Here are 11 crystals of space group Pmmm that contain ruthenium with their formation energy, lattice parameter a and density. Every value comes from a PBE calculation run in CP2K.

```
crystal      formation energy (eV/atom)  a (Å)  density (g/cm³)
Ta2Co3Ru3                        −0.190  3.768             13.0
NiRu3Si8                         −0.281  3.802              5.5
CoRu3Si8                         −0.302  3.923              5.6
Ta2Ni3Ru3                        −0.306  3.733             12.8
Lu2CoRuC2                        −0.315  3.570             10.0
Ta2Al3Ru3                        −0.448  3.100             10.2
TiCoPtRu                         −0.486  3.695             12.2
Al4NiIr2Ru                       −0.810  2.988             10.2
Al4NiPtIrRu                      −0.818  3.049             10.1
Al4NiPt2Ru                       −0.831  3.136              9.9
RuWO4                            −1.488  2.819              8.8
```

The lattice parameter a generally follows the formation energy. Crystals with a higher formation energy mostly show a larger lattice parameter a, even if not all of them do. Compare Ta2Co3Ru3 with CoRu3Si8. Ta2Co3Ru3 has a higher formation energy, −0.190 eV/atom against −0.302 eV/atom, and still its lattice parameter a, at 3.768 Å, is smaller than that of CoRu3Si8, at 3.923 Å. A further case involves Al4NiIr2Ru and Al4NiPt2Ru: although Al4NiIr2Ru has the higher formation energy, −0.810 eV/atom to the −0.831 eV/atom of Al4NiPt2Ru, the lattice parameter a of Al4NiIr2Ru is smaller, 2.988 Å against 3.136 Å. Calculated with PBE, crystals usually end up a bit larger than measured, and so a bit less dense.